## Calculated lattice parameter c, volume per atom and density for crystals with the rutile structure that contain oxygen

Values of lattice parameter c, volume per atom and density for 16 crystals with the rutile structure that contain oxygen are given below. They were computed with UPET using PET-OMat-S. Unlike the other columns, mean atomic mass does not come from the calculations but from the formula.

| crystal | c (Å) | mean atomic mass (u) | volume per atom (Å³) | density (g/cm³) |
|---|---|---|---|---|
| CeO2 | 3.620 | 57 | 16.06 | 5.933 |
| BiO2 | 3.541 | 80 | 15.99 | 8.341 |
| PbO2 | 3.429 | 80 | 14.85 | 8.916 |
| TeO2 | 3.441 | 53 | 14.78 | 5.979 |
| HfO2 | 3.223 | 70 | 12.70 | 9.176 |
| NbO2 | 2.951 | 42 | 12.28 | 5.629 |
| MoO2 | 3.255 | 43 | 11.99 | 5.908 |
| TaO2 | 2.882 | 71 | 11.95 | 9.863 |
| ReO2 | 2.705 | 73 | 11.03 | 10.947 |
| IrO2 | 3.189 | 75 | 10.97 | 11.313 |
| OsO2 | 3.213 | 74 | 10.95 | 11.230 |
| CO2 | 2.157 | 15 | 10.81 | 2.254 |
| RhO2 | 3.111 | 45 | 10.62 | 7.030 |
| MnO2 | 2.941 | 29 | 9.76 | 4.929 |
| GeO2 | 2.904 | 35 | 9.76 | 5.934 |
| SiO2 | 2.690 | 20 | 8.05 | 4.131 |

- A larger volume per atom mostly goes with a larger lattice parameter c.
- The tendency does not hold for TaO2 compared with RhO2. Although TaO2 has the larger volume per atom (11.95 Å³, against 10.62 Å³ for RhO2), its lattice parameter c of 2.882 Å is smaller than the 3.111 Å of RhO2.
- Likewise, NbO2 (volume per atom 12.28 Å³, lattice parameter c 2.951 Å) and OsO2 (volume per atom 10.95 Å³, lattice parameter c 3.213 Å) do not follow the tendency: NbO2 has the larger volume per atom, but its lattice parameter c is smaller.